Calculated substitution energy and change in volume per atom for point defects in crystals that contain zirconium

Below are 18 point defects in crystals that contain zirconium. For each, the substitution energy and change in volume per atom are given. The values come from PET-OMat-S calculations in UPET.

```
crystal     crystal structure                      defect  substitution energy (eV)  change in volume (%)
ZrHf7CN7                   Cm  Cl-doped, cell of 32 atoms                       3.8                   3.1
BaZrO3       cubic perovskite  Rb-doped, cell of 40 atoms                       3.6                  -0.1
Zr2HfCN2                 I4mm   W-doped, cell of 30 atoms                       3.5                  -0.9
ZrTi4N5                  I4/m  Mo-doped, cell of 40 atoms                       2.8                   0.2
ZrP2                     Pnma   V-doped, cell of 24 atoms                       2.1                  -2.7
ZrHfO4                  P-4m2   Y-doped, cell of 24 atoms                       2.0                   1.8
ZrO2                 P4_2/nmc  Ti-doped, cell of 24 atoms                       1.5                  -2.4
Zr3Ti2Si3            P6_3/mcm   W-doped, cell of 32 atoms                       1.3                  -1.7
ZrHf                  WC type  Mo-doped, cell of 36 atoms                       1.1                  -1.1
ZrTiSi2Ge2                 C2  Cu-doped, cell of 36 atoms                       1.1                   0.1
Zr4Co7Si6               Im-3m  Cu-doped, cell of 34 atoms                       1.0                   1.1
Zr2CN                    R-3m   B-doped, cell of 32 atoms                       1.0                   0.7
ZrWC                     P3m1  Mo-doped, cell of 27 atoms                       0.8                  -1.5
Zr2Al4C5                 R-3m  Sc-doped, cell of 33 atoms                       0.6                  -0.2
Zr2InPd2Sb              I-42d  Co-doped, cell of 24 atoms                       0.6                  -1.5
Zr3HfN4                 Pm-3m  Ti-doped, cell of 32 atoms                       0.4                  -0.8
Ba2ZrTiO6                P4mm  Ta-doped, cell of 40 atoms                       0.2                   0.6
Zr3AlIn2               P4/mmm  Sn-doped, cell of 24 atoms                       0.0                   1.2
```

In this table the substitution energy and the change in volume per atom show no clear relation. The defects have no charge, and the pure elements serve as the source and sink of atoms.